Crystals that contain zinc compared by band gaps

The band gaps of 11 crystals that contain zinc were calculated with revPBE in FLEUR and are gathered in the table that follows. The geometries are taken from an earlier relaxation carried out with r2SCAN. No calculation lies behind the mean atomic mass, which is determined by the composition given in the formula.

```
crystal	structure	mean atomic mass (u)	band gap (eV)
SrZn2P2	P-3m1	56	0.89
SrZn2N2	P-3m1	49	0.58
MgZn	Pmma	45	0.00
MgZn2	cubic Laves	52	0.00
MgZnO2	Cmmm	30	2.21
SrZn2Sb2	P-3m1	92	0.00
ZnCdIN	R3m	80	0.00
MgZn4CdO6	P2/m	41	0.77
CaZnO2	Cmmm	34	1.89
Mg2ZnCdS4	C2/m	44	1.41
Mg2ZnCdSe2S2	C2/m	56	0.69
```

The 3 crystals that contain oxygen have a mean band gap of 1.62 eV, while the remaining ones average 0.45 eV. Crystals with a larger band gap tend to have a lower mean atomic mass, though the trend is not strict. Not every pair follows it, however. For SrZn2P2 the band gap is 0.89 eV and for MgZn it is 0.00 eV, so SrZn2P2 has the larger band gap, but its mean atomic mass of 56 u is higher than the 45 u found for MgZn.

The calculations leave open whether all of these crystals can be prepared, and some of them exist only as computed structures.